We calculate the volumes per atom of 6 crystals of two elements. We use PBE+D4 and run the calculations in VASP. The table below shows the results. The mean atomic mass is not a calculated result. It follows from the formula alone.

| crystal | volume per atom (Å³) | mean atomic mass (u) |
|---|---|---|
| In2O3 (R-3c) | 13.0 | 56 |
| W3Bi (Cu3Au type) | 17.6 | 190 |
| BaS (rock salt) | 32.7 | 85 |
| BN (Fmm2) | 8.9 | 12 |
| ScF3 (ReO3 type) | 16.6 | 25 |
| NbAs (I4_1md) | 17.3 | 84 |

At the top of the volume per atom scale stands BaS, with 32.7 Å³. At the bottom stands BN, with 8.9 Å³. Crystals with a larger volume per atom mostly have a higher mean atomic mass as well. An exception is BaS against W3Bi: BaS has the larger volume per atom of the two (32.7 Å³ against 17.6 Å³), yet its mean atomic mass of 85 u is lower than that of W3Bi (190 u).